# Worked example: volume per atom, net spin moment per atom and degree of spin polarisation near the Fermi level of crystals of two elements

Here the volume per atom, net spin moment per atom and degree of spin polarisation near the Fermi level of 9 crystals of two elements are shown. Each value was calculated in the unnamed code, with PBEsol as the method.

```
crystal,volume per atom (Å³),net moment per atom (μB),degree of spin polarisation (%)
FeSn (P6/mmm),17.11,0.8,22
CrAu7 (Fm-3m),16.78,0.5,20
ThFe2 (cubic Laves),15.83,1.0,53
Co3Cu5 (P-6m2),11.93,0.6,75
Co2Rh (P-3m1),11.64,1.1,7
Fe7Ni (Cmmm),11.02,2.2,14
MnFe5 (P2/m),10.78,1.9,45
FeCo6 (R-3m),10.52,1.7,60
Co4N (Pm-3m),9.89,1.2,79
```

The smallest volume per atom in this set, 9.89 Å³, belongs to Co4N, and the largest volume per atom, 17.11 Å³, belongs to FeSn. In general, the net spin moment per atom tends to be smaller where the volume per atom is larger. This is a tendency, not a strict rule. An exception to this tendency is formed by Fe7Ni and Co4N. The volume per atom of Fe7Ni is larger (11.02 Å³ against 9.89 Å³), yet its net spin moment per atom (2.2 μB) is larger than that of Co4N (1.2 μB).